Calculated density and mean nearest-neighbour distance of crystals that contain scandium

GPAW 26.7.0 calculations with PBE give the density and mean nearest-neighbour distance listed here for 11 crystals that contain scandium. The atomic mass column is taken from the chemical formula alone.

| crystal | structure | density (g/cm³) | mean nearest-neighbour distance (Å) | mean atomic mass (u) |
|---|---|---|---|---|
| ScZnCdCuS4 | I-4 | 3.899 | 2.3902 | 52 |
| KScCd2F8 | Cm | 3.310 | 2.0995 | 38 |
| ScAlN2 | C2/m | 4.142 | 2.0974 | 25 |
| Sc2InN3 | C2/m | 5.715 | 2.2519 | 41 |
| ScCuTe2 | P3m1 | 5.745 | 2.6667 | 91 |
| La2ScAlO6 | P4/mmm | 6.001 | 2.0922 | 45 |
| LaScCo2Te2 | P-4m2 | 7.290 | 2.7184 | 93 |
| Sc5InN6 | C2/m | 5.013 | 2.2334 | 35 |
| Sc3ZrHf2FeTe2 | Amm2 | 7.785 | 2.8108 | 99 |
| Sc3CuTe2S3 | P-62m | 3.061 | 2.4241 | 61 |
| YScIn | P3m1 | 5.337 | 3.0717 | 83 |

The mean atomic mass and the mean nearest-neighbour distance tend to rise together: a higher mean atomic mass mostly comes with a larger mean nearest-neighbour distance. An exception: La2ScAlO6 has a higher mean atomic mass than Sc5InN6 (45 u against 35 u), while its mean nearest-neighbour distance is smaller (2.0922 Å against 2.2334 Å). A further exception: LaScCo2Te2 has a higher mean atomic mass than YScIn, 93 u against 83 u, but its mean nearest-neighbour distance is smaller, 2.7184 Å against 3.0717 Å. YScIn has the largest mean nearest-neighbour distance in the table, 3.0717 Å, and La2ScAlO6 the smallest, 2.0922 Å.